### Work function, density of states near the Fermi level and surface energy of films with (001) faces that contain copper

Here the work function, density of states near the Fermi level and surface energy of 8 films with (001) faces that contain copper are shown. Each value was calculated in SIESTA 5.4.2, with PBEsol as the method.

\begin{tabular}{lrrrrr}
\hline
crystal & crystal structure & film & work function (eV) & DOS within 0.2 eV of the Fermi level (states/eV per atom) & surface energy (J/m²) \\
\hline
Ni2Cu2Ru(001) & C2/m & 12.2 Å & 4.3 & 1.139 & 2.47 \\
NiCu6(001) & C2/m & 15.0 Å & 4.4 & 0.413 & 2.38 \\
TiCu(001) & P4/nmm & 11.8 Å & 3.4 & 1.096 & 3.00 \\
CoCu(001) & P2/m & 14.2 Å & 5.0 & 0.938 & 2.29 \\
CuAsS(001) & Pnma & 5.5 Å & 4.7 & 0.316 & 1.04 \\
CuAg(001) & P4/nmm & 7.2 Å & 4.3 & 0.289 & 1.29 \\
Sr2CuO4(001) & I4/mmm & 6.1 Å & 3.5 & 0.751 & 0.64 \\
Co2Cu(001) & P2/m & 18.2 Å & 4.9 & 1.094 & 2.36 \\
\hline
\end{tabular}

Of all crystals in the table, Ni2Cu2Ru(001) has the highest density of states near the Fermi level, 1.139 states/eV per atom, while CuAg(001) has the lowest density of states near the Fermi level, 0.289 states/eV per atom. As a rule, crystals with a higher density of states near the Fermi level are seen to have a higher surface energy as well, although there are exceptions. Not all crystals follow the trend, as CoCu(001) and NiCu6(001) show. The density of states near the Fermi level is higher for CoCu(001) (0.938 states/eV per atom versus 0.413 states/eV per atom), but the surface energy of CoCu(001), 2.29 J/m², is lower than that of NiCu6(001), 2.38 J/m².